### Computed formation energy and effective hole mass: crystals that contain fluorine

The formation energy and effective hole mass shown here for 11 crystals that contain fluorine are calculated values. SIESTA 5.4.2 was used, with WC as the method. The mean atomic mass is derived from the formula of each crystal rather than calculated.

| crystal | structure | mean atomic mass (u) | formation energy (eV/atom) | hole mass (mₑ) |
|---|---|---|---|---|
| CaMgNF | I-4m2 | 24 | -2.0905 | 0.858 |
| Ca2Cl3F | Pmn2_1 | 34 | -3.0511 | 2.748 |
| TaTlF8 | Amm2 | 54 | -2.6690 | 3.464 |
| CaPbF4 | R-3m | 54 | -3.3696 | 4.517 |
| BaF2 | fluorite | 58 | -4.0572 | 3.760 |
| Na2YTe2F | Cmmm | 68 | -1.7067 | 0.690 |
| CsHfTlF6 | P3m1 | 70 | -3.4125 | 2.371 |
| Ag5Cl4F | I4/mmm | 70 | -0.5991 | 1.941 |
| HfPbO2F2 | R3m | 76 | -2.9333 | 3.089 |
| CuBiNF | P3m1 | 76 | -0.2480 | 2.054 |
| Cs2BrF | Heusler | 91 | -2.3197 | 2.198 |

- For CaPbF4, an effective hole mass of 4.517 mₑ is calculated, which is the largest in the table. The smallest effective hole mass is that of Na2YTe2F, 0.690 mₑ.
- When the crystals are compared by effective hole mass, those with the larger values are mostly found to have a lower formation energy.
- This does not hold for every pair. TaTlF8 has a larger effective hole mass than CsHfTlF6 (3.464 mₑ against 2.371 mₑ), but a higher formation energy (-2.6690 eV/atom against -3.4125 eV/atom).
- Likewise, CuBiNF is found to have a larger effective hole mass than CaMgNF (2.054 mₑ and 0.858 mₑ, respectively), yet a formation energy that is higher (-0.2480 eV/atom and -2.0905 eV/atom).